Calculated minimum optical phonon frequency and density for crystals of space group Fmm2

Each of the 10 crystals of space group Fmm2 in the table has its minimum optical phonon frequency and density listed, as calculated with MACE-MPA-0 in MACE 0.3.16.

| crystal | min. optical phonon at Γ (cm⁻¹) | density (g/cm³) |
|---|---|---|
| CoPd3B2 | -145.5 | 9.8 |
| Ga4TeSeS2 | -51.2 | 4.5 |
| Al3Cu2Ru | -37.7 | 6.2 |
| Al3Cu2Rh | -35.9 | 6.1 |
| Al3InAu2 | 19.8 | 8.6 |
| AlCu2Sn3 | 51.0 | 7.1 |
| CdRh2Pb3 | 56.4 | 11.8 |
| TiTaAl9Mo | 86.7 | 5.2 |
| Fe2CoNiB2 | 104.7 | 7.8 |
| Fe3CoB2 | 116.5 | 7.7 |

For these crystals, the minimum optical phonon frequency and the density show no evident connection. The highest minimum optical phonon frequency in the table belongs to Fe3CoB2, at 116.5 cm⁻¹. At the other end is CoPd3B2, with -145.5 cm⁻¹.

Negative values in the phonon table should be read as imaginary frequencies. If one appears, the structure as set up here is not stable.